None of the values below were measured. The minimum direct gap, minimum optical phonon frequency, volume per atom and maximum zone-centre phonon frequency without LO shift of these 11 crystals that contain tungsten were calculated with PBE+D3(BJ) in the unnamed plane-wave code.

| crystal | structure | minimum direct gap (eV) | min. optical phonon at Γ (cm⁻¹) | volume per atom (Å³) | max. phonon at Γ, no LO shift (cm⁻¹) |
|---|---|---|---|---|---|
| WS2 | R3m | 1.9 | 296 | 17.39 | 431 |
| WO2 | P6_3/mmc | 1.5 | 21 | 11.53 | 712 |
| W4SeS7 | P3m1 | 1.4 | 20 | 17.71 | 435 |
| WMoO4 | P-3m1 | 1.2 | 16 | 11.48 | 726 |
| W3SeS5 | Cm | 1.2 | 131 | 17.84 | 423 |
| WMoTe2Se2 | P3m1 | 1.2 | 29 | 21.95 | 320 |
| W2TeS3 | Pmn2_1 | 1.2 | 27 | 19.20 | 412 |
| WMoSe4 | Pmmn | 1.1 | 28 | 19.80 | 339 |
| WMoTe4 | P-6m2 | 1.0 | 30 | 24.23 | 288 |
| Cu2WP2Cl2 | Fmm2 | 0.9 | 53 | 21.25 | 450 |
| WMoTe2Se2 | P-6m2 | 0.5 | 30 | 21.88 | 336 |

WMoTe4 tops the list for volume per atom with 24.23 Å³, while WMoO4 comes last with 11.48 Å³. Where the maximum zone-centre phonon frequency without LO shift is higher, the volume per atom is mostly smaller.

Cu2WP2Cl2 and W3SeS5 go against this tendency. Cu2WP2Cl2 has the higher maximum zone-centre phonon frequency without LO shift (450 cm⁻¹ against 423 cm⁻¹), yet its volume per atom is larger than that of W3SeS5: 21.25 Å³ compared with 17.84 Å³. On average, the volume per atom comes to 21.81 Å³ for the 4 crystals that contain tellurium, and to 16.71 Å³ for the rest. Whether all of these crystals can be made is a question such calculations do not answer, and a few exist only on paper.